Calculated shear modulus and mean nearest-neighbour distance of crystals of two elements

This table gives calculated values, not measured ones: the shear modulus and mean nearest-neighbour distance of 12 crystals of two elements, obtained with PET-OMat-S in UPET.

| crystal | structure | shear modulus (GPa) | mean nearest-neighbour distance (Å) |
|---|---|---|---|
| K4Bi3 | Cmcm | 7 | 3.434 |
| Sr4Sn3 | I-43d | 13 | 3.405 |
| AuSn | NiAs type | 19 | 2.858 |
| IrBi3 | Im-3 | 37 | 2.752 |
| Re3W | P4/mmm | 79 | 2.715 |
| Co3Pb2 | R-3m | 26 | 2.577 |
| Fe5W3 | Im-3m | 57 | 2.569 |
| Ge3Pb | Cmcm | 24 | 2.559 |
| CoNi2 | CdI2 type | 98 | 2.471 |
| Fe4Rh | R-3m | 74 | 2.470 |
| Co3Ni2 | C2/m | 96 | 2.459 |
| Si4Pb | R3m | 34 | 2.422 |

The table shows a tendency for the shear modulus to decrease as the mean nearest-neighbour distance increases. The tendency does not hold between Re3W and Si4Pb: the mean nearest-neighbour distance is 2.715 Å for Re3W and 2.422 Å for Si4Pb, but the shear modulus is 79 GPa for Re3W and 34 GPa for Si4Pb, so Re3W has the higher shear modulus. IrBi3 and Ge3Pb also depart from the tendency: IrBi3 has the larger mean nearest-neighbour distance (2.752 Å against 2.559 Å), yet its shear modulus is higher (37 GPa against 24 GPa).